The density and volume per atom of 16 crystals that contain sulfur were obtained from MACE-MPA-0 calculations performed with MACE and are collected in the table. Unlike the other quantities, the mean atomic mass follows from the composition alone and was not obtained from the calculations.

| crystal | density (g/cm³) | volume per atom (Å³) | mean atomic mass (u) |
|---|---|---|---|
| SnPb3Te3S (P4/mmm) | 7.245 | 33.097 | 144 |
| Sn2TeS (R-3m) | 5.718 | 28.828 | 99 |
| Cd2HgSeS2 (P3m1) | 5.647 | 27.861 | 95 |
| Hg2Sn2TeSeS2 (Pmm2) | 7.008 | 26.932 | 114 |
| SiGeS4 (P2_1) | 2.528 | 25.069 | 38 |
| Zn3Sn2Se4S (Cm) | 5.500 | 23.596 | 78 |
| LaAgSO (P3m1) | 5.507 | 22.224 | 74 |
| ScGa2InS6 (Imm2) | 3.694 | 22.098 | 49 |
| MgZn2S3 (P3m1) | 3.275 | 21.232 | 42 |
| NaMoS3 (cubic perovskite) | 3.384 | 21.112 | 43 |
| Zn2BeSeS2 (P3m1) | 4.043 | 19.361 | 47 |
| Mg2SeS (Pmmn) | 3.440 | 19.265 | 40 |
| ScRhS (half-Heusler) | 5.491 | 18.137 | 60 |
| V2CuS4 (spinel) | 4.067 | 17.127 | 42 |
| CaIrSO2 (P4/mmm) | 6.451 | 15.256 | 59 |
| VS (NiAs type) | 5.205 | 13.239 | 42 |

The highest density in the table is found for SnPb3Te3S (7.245 g/cm³), and the lowest for SiGeS4 (2.528 g/cm³). The density and the mean atomic mass are found to rise together in most cases.

Not every pair fits. For CaIrSO2 the density is 6.451 g/cm³ and the mean atomic mass is 59 u. For Zn3Sn2Se4S they are 5.500 g/cm³ and 78 u. The mean atomic mass of CaIrSO2 is lower, although its density is higher. Although heavier atoms are found in Zn3Sn2Se4S than in CaIrSO2, Zn3Sn2Se4S is the less dense of the two. This is explained by the space the atoms occupy: the volume per atom is 23.596 Å³ for Zn3Sn2Se4S against 15.256 Å³ for CaIrSO2. As density is the mean atomic mass divided by the volume per atom, the larger volume outweighs the heavier atoms. The mean density is 6.657 g/cm³ for the 3 crystals that contain tellurium and 4.479 g/cm³ for those that do not.